The density, band gap and mean nearest-neighbour distance in this table come from LDA calculations in CP2K and cover 11 crystals of space group I4mm. The mean atomic mass needs no calculation and follows directly from each formula.

<table>
<tr><th>crystal</th><th>density (g/cm³)</th><th>band gap (eV)</th><th>mean atomic mass (u)</th><th>mean nearest-neighbour distance (Å)</th></tr>
<tr><td>YScAlN3</td><td>4.94</td><td>0.166</td><td>33.81</td><td>2.04</td></tr>
<tr><td>ZrTiAl6</td><td>3.97</td><td>0.000</td><td>37.62</td><td>2.74</td></tr>
<tr><td>MgSnO2</td><td>4.40</td><td>1.763</td><td>43.75</td><td>2.05</td></tr>
<tr><td>LaYMgO4</td><td>6.08</td><td>2.602</td><td>45.16</td><td>2.05</td></tr>
<tr><td>CaFe2AsP</td><td>5.94</td><td>0.000</td><td>51.53</td><td>2.35</td></tr>
<tr><td>CuSnO2</td><td>5.97</td><td>0.000</td><td>53.56</td><td>2.03</td></tr>
<tr><td>ZrTiPb2O6</td><td>8.33</td><td>2.064</td><td>64.95</td><td>2.03</td></tr>
<tr><td>SnP</td><td>5.85</td><td>0.000</td><td>74.84</td><td>2.57</td></tr>
<tr><td>Cd4SnTe2S3</td><td>6.56</td><td>0.000</td><td>91.97</td><td>2.69</td></tr>
<tr><td>SnAs</td><td>6.81</td><td>0.000</td><td>96.82</td><td>2.67</td></tr>
<tr><td>SnSb</td><td>6.97</td><td>0.000</td><td>120.23</td><td>2.84</td></tr>
</table>

- Sorting by density puts the crystals roughly, but not exactly, in order of rising mean atomic mass.
- LaYMgO4 does not fit the trend. Compared with SnP, its density is higher (6.08 g/cm³ against 5.85 g/cm³), while its mean atomic mass is lower (45.16 u against 74.84 u).
- I would have expected SnP to be denser than LaYMgO4, given its heavier atoms. Its volume per atom is larger, though (21.3 Å³ against 12.3 Å³), and with density equal to mean atomic mass over volume per atom, that explains the result.
- I also found ZrTiPb2O6 and Cd4SnTe2S3 going against it. With 8.33 g/cm³ against 6.56 g/cm³, ZrTiPb2O6 has a higher density than Cd4SnTe2S3, while its mean atomic mass of 64.95 u is lower than that of Cd4SnTe2S3, which is 91.97 u.
- Volume per atom: 23.3 Å³ for Cd4SnTe2S3, 12.9 Å³ for ZrTiPb2O6. This is why Cd4SnTe2S3 ends up less dense despite its heavier atoms. Density is mass per atom divided by volume per atom, and the volume ratio wins.
- The highest density in the table belongs to ZrTiPb2O6 (8.33 g/cm³), the lowest to ZrTiAl6 (3.97 g/cm³).

Compared with measured band gaps, those from LDA are usually smaller.